For 13 crystals of two elements, the formation energies were calculated with rVV10, using the unnamed plane-wave code. The results are gathered in the table below. The column with the mean atomic mass is not calculated. Its values follow from the formula of each crystal.

```
crystal     structure  mean atomic mass (u)  formation energy (eV/atom)
GaSb        rock salt                 95.74                        0.06
GaAs        rock salt                 72.32                        0.01
PbSe      zinc blende                143.09                       −0.30
CdSe        rock salt                 95.69                       −0.48
TaC         rock salt                 96.48                       −0.52
CdS         rock salt                 72.23                       −0.58
Na2Te    antifluorite                 57.86                       −0.95
MgSe      zinc blende                 51.64                       −1.27
LiCl        CsCl type                 21.20                       −1.75
NaCl      zinc blende                 29.22                       −1.90
KCl       zinc blende                 37.27                       −2.00
KF          CsCl type                 29.05                       −2.81
LiF       zinc blende                 12.97                       −3.08
```

The formation energy of GaSb, 0.06 eV/atom, is the highest in the table, while that of LiF, −3.08 eV/atom, is the lowest. If we compare the mean atomic mass with the formation energy, we see a general tendency for a higher mean atomic mass to come with a higher formation energy. The tendency is not without exceptions. Compare TaC with GaAs: the mean atomic mass of TaC, 96.48 u, is higher than the 72.32 u of GaAs, and yet the formation energy of TaC, −0.52 eV/atom, is lower than that of GaAs, 0.01 eV/atom.